The table lists the calculated density and formation energy of 11 crystals of four elements, obtained at the PBE+D3(BJ) level with SIESTA. These results did not reveal which crystals could be made in practice. Some of them existed only on paper.

| crystal | structure | density (g/cm³) | formation energy (eV/atom) |
|---|---|---|---|
| Cs2AgBiBr6 | Fm-3m | 4.81 | -1.45 |
| LiAlSi2N4 | I-4 | 3.13 | -1.41 |
| CaZn6CdS8 | P-42m | 3.84 | -0.96 |
| MgZn3Te2S2 | P3m1 | 4.46 | -0.67 |
| K2Mg2BiSb | P4mm | 3.99 | -0.58 |
| Ga8TeSe6S | Cm | 4.98 | -0.57 |
| ZnIn2TeSe3 | Cm | 5.39 | -0.49 |
| Al2Ga2SbAs3 | Cm | 4.54 | -0.30 |
| AlGa3In2As6 | P3m1 | 5.01 | -0.28 |
| Hg8Te6SeS | Amm2 | 8.01 | -0.17 |
| InBSbP | R3m | 5.26 | 0.12 |

Among these crystals, Hg8Te6SeS had the highest density, at 8.01 g/cm³, and LiAlSi2N4 the lowest, at 3.13 g/cm³. Crystals with a higher density mostly had a higher formation energy as well. One exception was Cs2AgBiBr6 compared with K2Mg2BiSb. Its density was higher, at 4.81 g/cm³ versus 3.99 g/cm³, but its formation energy, at -1.45 eV/atom, was lower than the -0.58 eV/atom of K2Mg2BiSb. Ga8TeSe6S and Al2Ga2SbAs3 likewise went against the trend. With 4.98 g/cm³, Ga8TeSe6S had a higher density than Al2Ga2SbAs3 with 4.54 g/cm³, while the formation energy of Ga8TeSe6S, -0.57 eV/atom, was lower than that of Al2Ga2SbAs3, -0.30 eV/atom.